The linear thermal expansion coefficient at 300 K, entropy at 298 K, density and Grüneisen parameter in the following table are calculated values. They were obtained with PET-OMAD-S in UPET for 8 crystals of space group R-3c.

| crystal | linear thermal expansion at 300 K (×10⁻⁶/K) | entropy at 298 K (J/(K·mol of atoms)) | density (g/cm³) | Grüneisen parameter at 300 K |
|---|---|---|---|---|
| GaBO3 | 6.8 | 13 | 4.956 | 1.29 |
| InBO3 | 4.5 | 16 | 5.489 | 0.80 |
| LiNO3 | 36.8 | 16 | 2.419 | 1.68 |
| LuBO3 | 10.5 | 22 | 6.697 | 1.35 |
| NaNO3 | 50.5 | 22 | 2.261 | 1.85 |
| Ga2S3 | 11.2 | 29 | 4.349 | 1.45 |
| Al2Se3 | 10.5 | 30 | 4.743 | 1.34 |
| In2Se3 | 10.2 | 42 | 6.089 | 1.23 |

In most cases, the crystals whose density is higher are those whose linear thermal expansion coefficient at 300 K is smaller. Not every pair fits. Take LuBO3 (density 6.697 g/cm³, linear thermal expansion coefficient at 300 K 10.5 ×10⁻⁶/K) and GaBO3 (density 4.956 g/cm³, linear thermal expansion coefficient at 300 K 6.8 ×10⁻⁶/K): LuBO3 has the higher density, yet its linear thermal expansion coefficient at 300 K is larger. The density ranges from 2.261 g/cm³ for NaNO3 to 6.697 g/cm³ for LuBO3.